Below you'll find mean nearest-neighbour distance, work function and maximum atomic spin moment for 16 films with (100) faces. These are calculated values. I used Quantum ESPRESSO with PBEsol.

| crystal | crystal structure | film | mean nearest-neighbour distance (Å) | work function (eV) | max. spin moment of an atom (μB) |
|---|---|---|---|---|---|
| CoRuSiGe(100) | P2_1 | 9.3 Å | 2.36 | 4.54 | 0.002 |
| K2Ni2Au(100) | – | 7 Å, Ni at the surface | 2.72 | 2.83 | 0.758 |
| V5Se2O8(100) | – | 11 Å, Se at the surface | 1.91 | 5.12 | 0.951 |
| NbVO4(100) | I-4m2 | 5.8 Å | 1.88 | 3.98 | 0.976 |
| CoRu3(100) | Imm2 | 8.0 Å | 2.48 | 4.58 | 1.731 |
| CoNiCu(100) | C2/m | 12.2 Å | 2.43 | 5.31 | 1.825 |
| Co3Ag(100) | Pmmn | 4.1 Å | 2.40 | 4.94 | 1.895 |
| Co2PtIr(100) | I-4m2 | 5.5 Å | 2.53 | 5.21 | 1.909 |
| FeCoB2(100) | Pmn2_1 | 9.0 Å | 1.93 | 5.15 | 1.936 |
| Co6Pd(100) | C2/m | 11.8 Å | 2.38 | 4.44 | 2.002 |
| Mn2RuGe(100) | Ama2 | 4.1 Å | 2.47 | 4.70 | 2.746 |
| Fe2Co5(100) | C2/m | 12.2 Å | 2.40 | 4.55 | 2.790 |
| FeCo(100) | Cmmm | 7.0 Å | 2.36 | 4.18 | 2.913 |
| SrFe2O3(100) | Cmmm | 7.7 Å | 1.99 | 3.06 | 2.928 |
| FeNi3(100) | I4/mmm | 5.2 Å | 2.43 | 4.85 | 3.019 |
| Mn2FeSn(100) | Ama2 | 4.2 Å | 2.52 | 4.50 | 3.222 |

CoRuSiGe(100) has the smallest maximum atomic spin moment here, 0.002 μB. At the other end is Mn2FeSn(100), with 3.222 μB. Sorting by maximum atomic spin moment doesn't put the mean nearest-neighbour distances in any clear order. The mean maximum atomic spin moment is 2.801 μB for the 6 crystals that contain iron. For all others it is 1.480 μB. Compare Co2PtIr(100) and FeCoB2(100). Their maximum atomic spin moments are close, 1.909 μB and 1.936 μB. Their mean nearest-neighbour distances, 2.53 Å and 1.93 Å, are clearly apart.